Computed maximum shift of a host atom, defect formation energy and outward shift of the neighbours for point defects in crystals that contain niobium

The table lists the maximum shift of a host atom, defect formation energy and outward shift of the neighbours of 8 point defects in crystals that contain niobium, calculated with PBEsol in the unnamed code.

```
crystal    crystal structure                                                                         defect  max. shift of a host atom (Å)  defect formation energy (eV)  mean outward shift of neighbours (Å)
TaNbAl6                 Cmmm  Nb-on-Ta antisite, −0.75% biaxial strain in the (010) plane, cell of 32 atoms                          0.004                        −0.435                                  0.00
Ta5NbN6                   Pm                              Nb-on-Ta antisite (site 3 of 5), cell of 24 atoms                          0.013                         0.007                                  0.01
NbAl6W                P4/mmm                      Al vacancy (next to 8 Al, 2 Nb and 2 W), cell of 31 atoms                          0.147                         1.280                                 −0.06
Nb10Si6C               P-31m                                     Nb vacancy (site 2 of 3), cell of 33 atoms                          0.120                         1.926                                 −0.11
TiNbSi4                 F222                                            Ti-on-Nb antisite, cell of 36 atoms                          0.044                        −0.082                                 −0.02
NaLiNb2O6                 R3                                            Na-on-Li antisite, cell of 40 atoms                          0.130                         0.368                                  0.07
Nb2CO                   Imm2                             Nb vacancy (next to 4 C and 2 O), cell of 35 atoms                          0.127                         4.052                                  0.11
TaNb2N3                P-6m2                                            Nb-on-Ta antisite, cell of 24 atoms                          0.011                         0.005                                  0.01
```

A higher defect formation energy is, for most entries, accompanied by a larger maximum shift of a host atom. The Nb vacancy in Nb10Si6C and the Na-on-Li antisite in NaLiNb2O6 run counter to this tendency. With 1.926 eV, the Nb vacancy in Nb10Si6C has a higher defect formation energy than the Na-on-Li antisite in NaLiNb2O6 with 0.368 eV, but a smaller maximum shift of a host atom: 0.120 Å compared with 0.130 Å. A further deviation concerns the Nb vacancy in Nb2CO. Its defect formation energy is higher than that of the Al vacancy in NbAl6W (4.052 eV against 1.280 eV), but its maximum shift of a host atom is nevertheless smaller, at 0.127 Å compared with 0.147 Å for the Al vacancy in NbAl6W. Averaged over the 3 crystals that contain tantalum, the maximum shift of a host atom is 0.009 Å. For the remaining crystals the mean is 0.114 Å. Only neutral defects are treated, and their energies assume that atoms are exchanged with the pure elements.